# Poisson's ratio, density and Young's modulus across crystals that contain selenium

Here are Poisson's ratio, density and Young's modulus for 14 crystals that contain selenium. None of these are measured. They were calculated with SevenNet-0 in SevenNet.

| crystal | Poisson's ratio | density (g/cm³) | Young's modulus (GPa) |
|---|---|---|---|
| CuAg2SeC3S2N3 (Cm) | 0.4185 | 3.13 | 10.8 |
| ZrZnCu2Se4 (I-42m) | 0.4349 | 5.21 | 21.4 |
| Cd7Te4Se2S (Cm) | 0.3715 | 5.36 | 27.8 |
| GaInAg2Se4 (P222_1) | 0.3809 | 5.42 | 31.7 |
| Sn2PbTe2Se (P3m1) | 0.3561 | 6.73 | 34.0 |
| ZnAg2GeSe2S2 (Fmm2) | 0.3756 | 4.99 | 36.3 |
| Mg3Te2Se (I-4m2) | 0.3376 | 3.55 | 37.4 |
| Cd3Se2S (I-4m2) | 0.3662 | 5.09 | 37.8 |
| MgCd4HgSeS5 (Cm) | 0.3704 | 4.77 | 38.1 |
| Ca3ZnSe4 (Pm-3m) | 0.2916 | 4.19 | 65.1 |
| Ge3Te2Se (I4/mmm) | 0.2696 | 5.91 | 78.0 |
| CdGeSe2 (P4/mmm) | 0.2652 | 6.14 | 82.0 |
| Zn2Be2SeS3 (P3m1) | 0.2931 | 3.70 | 86.5 |
| Mg3SeO2 (P-3m1) | 0.2944 | 3.91 | 136.6 |

The highest Poisson's ratio in the table belongs to ZrZnCu2Se4. The lowest belongs to CdGeSe2. Sort the crystals by Poisson's ratio. The Young's modulus then mostly falls along the list. So a higher Poisson's ratio tends to go with a lower Young's modulus. Mg3SeO2 and Ge3Te2Se are one exception. The Poisson's ratio of Mg3SeO2 is higher (0.2944 against 0.2696). But its Young's modulus is higher (136.6 GPa against 78.0 GPa). The Poisson's ratio of Ca3ZnSe4 is 0.2916. For Mg3SeO2, it is 0.2944, nearly the same. But the Young's modulus values are 65.1 GPa and 136.6 GPa.